The table below lists the degree of spin polarisation near the Fermi level, elastic constant C44 and elastic constant C11 of 6 crystals of the CsCl type that contain manganese, and every value in it was calculated with PBEsol in VASP 6.6.1.

| crystal | degree of spin polarisation (%) | C44 (GPa) | C11 (GPa) |
|---|---|---|---|
| CaMn | 48.3 | 28.2 | 42 |
| GdMn | 38.6 | 45.5 | 57 |
| MnAu | 50.2 | 83.6 | 150 |
| MnPt | 40.6 | 111.2 | 131 |
| MnCo | 80.2 | 143.0 | 330 |
| MnFe | 50.5 | 172.2 | 337 |

If we sort the table by degree of spin polarisation near the Fermi level, MnCo comes out on top with 80.2 %, and GdMn sits at the bottom with 38.6 %. As a rule of thumb for this table, a higher elastic constant C11 mostly comes with a higher degree of spin polarisation near the Fermi level, even if not every pair of crystals follows it. We should not expect the rule to hold for every pair. For GdMn and CaMn, the elastic constant C11 values are 57 GPa and 42 GPa, so GdMn has the higher one, but the degree of spin polarisation near the Fermi level values are 38.6 % and 48.3 %, and the degree of spin polarisation near the Fermi level of GdMn is lower.